## Crystals that contain carbon, Poisson's ratio, longitudinal speed of sound and volume per atom

Below are Poisson's ratio, longitudinal speed of sound and volume per atom of 12 crystals that contain carbon, calculated with PET-MAD-S 1.6 using UPET.

| crystal | Poisson's ratio | longitudinal speed of sound (km/s) | volume per atom (Å³) |
|---|---|---|---|
| Nb5MoB3C3 (P3m1) | 0.354 | 7.60 | 11.648 |
| Ta3NbC2 (P3m1) | 0.306 | 5.39 | 13.887 |
| Ta3WC2 (P3m1) | 0.295 | 5.30 | 13.438 |
| Hf3Nb3CN5 (P2/m) | 0.293 | 5.91 | 11.370 |
| HfTiPC (P3m1) | 0.280 | 5.91 | 13.880 |
| TiWPC (R3m) | 0.275 | 6.32 | 12.688 |
| TaMo2CN2 (P-6m2) | 0.263 | 6.77 | 10.471 |
| Si2Ge3C (Imm2) | 0.249 | 6.42 | 17.596 |
| TiNbCN (Cm) | 0.246 | 8.34 | 10.492 |
| Ti3MoC4 (I4/mmm) | 0.240 | 9.02 | 10.176 |
| Ti3CN2 (C2/m) | 0.230 | 9.61 | 9.781 |
| TaWCN (Cm) | 0.227 | 5.95 | 10.708 |

At 17.596 Å³, the volume per atom of Si2Ge3C is the largest here. The volume per atom of Ti3CN2, 9.781 Å³, is the smallest. The volume per atom and the longitudinal speed of sound tend to move in opposite directions: larger volume per atom, lower longitudinal speed of sound. One exception is Si2Ge3C. Its volume per atom is larger than that of Hf3Nb3CN5 (17.596 Å³ vs 11.370 Å³), but its longitudinal speed of sound is higher (6.42 km/s vs 5.91 km/s). For the 5 entries that contain nitrogen, the volume per atom averages 10.564 Å³. The remaining ones average 13.330 Å³.